# Volume per atom, density and band gap in crystals that contain oxygen

Using VASP and AM05, I worked out the volume per atom, density and band gap of 13 crystals that contain oxygen. The results are gathered in the table. No calculation lies behind the mean atomic mass. The formula fixes it. Measured band gaps are usually larger than those calculated with AM05. Keep in mind that calculations of this sort leave open whether all of these crystals can be made, and some exist only on paper.

```
crystal,structure,mean atomic mass (u),volume per atom (Å³),density (g/cm³),band gap (eV)
GeC3O8,C2,19.72,9.0,3.65,3.9
Sc2AlInO6,R3,32.77,11.1,4.91,3.8
SrTi2SnO6,P4/mmm,39.81,11.9,5.55,1.5
ZnO,rock salt,40.69,9.8,6.91,0.9
ZrGeSn2O8,Pmm2,44.11,11.0,6.66,0.9
Zr2HfTiO8,P-1,44.73,12.0,6.17,2.5
HfGeO4,I-4m2,52.52,12.4,7.06,3.0
WO3,P2_1/c,57.96,13.9,6.94,1.3
TiIrW2O8,Cmm2,61.31,10.9,9.35,0.0
Ba2ZrTaO6,P4/mmm,64.28,14.1,7.57,0.0
ScNbPb2O6,Amm2,64.83,13.8,7.78,2.8
AlPb2SbO6,P4/mmm,65.91,12.1,9.02,1.1
Bi2SeO2,I4/mmm,105.79,18.3,9.61,0.4
```

The mean atomic mass and the density largely move in step: the higher the one, the higher the other, as a rule. The tendency does not hold for Zr2HfTiO8 compared with ZnO. Although the mean atomic mass of Zr2HfTiO8 is higher (44.73 u against 40.69 u), its density, 6.17 g/cm³, is lower than the 6.91 g/cm³ of ZnO. I find the comparison between Zr2HfTiO8 and ZnO instructive. Zr2HfTiO8 has the heavier atoms, but each takes up 12.0 Å³, against 9.8 Å³ in ZnO. Since density is the mean atomic mass divided by the volume per atom, that larger volume is what makes Zr2HfTiO8 the less dense crystal.